**Density of states near the Fermi level, maximum atomic spin moment and degree of spin polarisation near the Fermi level across a set of crystals of space group I4mm**

In this section we turn to 10 crystals of space group I4mm, whose density of states near the Fermi level, maximum atomic spin moment and degree of spin polarisation near the Fermi level were calculated with r2SCAN using the unnamed code and are set out in the table below. All structures had first been relaxed with PBE, and the present calculations were carried out on these relaxed structures. The mean atomic mass in the table is not a result of the calculations but follows directly from the chemical formula.

```
crystal,DOS within 0.2 eV of the Fermi level (states/eV per atom),mean atomic mass (u),max. spin moment of an atom (μB),degree of spin polarisation (%)
Co3Ni2W2,0.928,94.55,2.0,55
TaVSe5,0.482,89.54,1.3,61
Co3Ni2Pd2,0.925,72.43,2.1,68
Fe2Co3Ni2,0.786,57.98,2.9,66
Mn2Co3Ni2,0.875,57.72,2.9,9
MnFeCo,0.737,56.57,3.1,41
MnFeNi,0.556,56.49,3.3,32
ZrNbCrN3,0.335,46.36,2.5,0
SrCaVO4,0.279,34.66,0.8,96
SrMgVO4,0.286,32.41,0.8,96
```

The degree of spin polarisation near the Fermi level and the maximum atomic spin moment tend to run in opposite directions: where the degree of spin polarisation near the Fermi level is higher, the maximum atomic spin moment is mostly smaller. A departure from this tendency is seen for MnFeCo and ZrNbCrN3. Of the two, MnFeCo has the higher degree of spin polarisation near the Fermi level, 41 % compared with 0 %, whereas its maximum atomic spin moment, 3.1 μB, is larger than the 2.5 μB of ZrNbCrN3. Co3Ni2Pd2 and TaVSe5 form another such case. The degree of spin polarisation near the Fermi level of Co3Ni2Pd2 (68 %) is higher than that of TaVSe5 (61 %), and still the maximum atomic spin moment of Co3Ni2Pd2 is larger, at 2.1 μB compared with 1.3 μB.